This entry collects band gap and effective electron mass of 7 crystals that contain tellurium. We calculated everything with PBE, using GPAW.

```
crystal      structure  band gap (eV)  electron mass (mₑ)
Zn4TeSe3            Cm           0.82               0.086
ZnHgPbTe3         P3m1           0.57               0.179
Mg3TeS2           P3m1           1.19               0.229
MgZnTe2O8           P2           0.99               0.249
Zn2Pb4Te5Se         Pm           0.57               0.393
Li2P2Te3S3          Cm           1.14               0.723
VTeO4           P2_1/c           0.36               2.434
```

Of all crystals in the table, Mg3TeS2 has the largest band gap (1.19 eV) and VTeO4 the smallest band gap (0.36 eV). In this table, effective electron mass and band gap don't show any clear relation.